# Computed density of states near the Fermi level, mean nearest-neighbour distance and work function for films with (010) faces

I calculated the density of states near the Fermi level, mean nearest-neighbour distance and work function of 10 films with (010) faces with PBE in Quantum ESPRESSO and list the results in the table below.

```
crystal        crystal structure                     film  DOS within 0.2 eV of the Fermi level (states/eV per atom)  mean nearest-neighbour distance (Å)  work function (eV)
BaLaBi(010)                 Imm2                   10.4 Å                                                       1.21                                3.453                 2.5
Zr2CoP(010)               P2_1/m                    3.6 Å                                                       1.01                                2.372                 3.5
AgW4(010)                   Fmmm                    6.7 Å                                                       0.94                                2.694                 4.8
NbW2Mo(010)                 Imm2                    9.1 Å                                                       0.71                                2.710                 4.6
TaWMo(010)                     –  14 Å, Mo at the surface                                                       0.65                                2.721                 4.6
Ag3O4(010)                P2_1/c                   13.9 Å                                                       0.62                                2.042                 6.2
TiSiGe(010)                 Imm2                    7.0 Å                                                       0.59                                2.655                 4.3
Ca2WN2(010)                 C2/m                    5.2 Å                                                       0.53                                2.113                 2.7
ZrTi5N6(010)                C2/m                    4.6 Å                                                       0.50                                2.082                 3.4
Ta2Se2O3(010)                  –  13 Å, Se at the surface                                                       0.39                                2.113                 4.3
```

I observe a tendency for the mean nearest-neighbour distance to increase along with the density of states near the Fermi level, with some exceptions. Compare Zr2CoP(010) and TaWMo(010). The density of states near the Fermi level of Zr2CoP(010) is higher (1.01 states/eV per atom against 0.65 states/eV per atom), but its mean nearest-neighbour distance is smaller (2.372 Å against 2.721 Å), contrary to the tendency. In terms of mean nearest-neighbour distance, BaLaBi(010) (3.453 Å) and Ag3O4(010) (2.042 Å) mark the two ends of the set.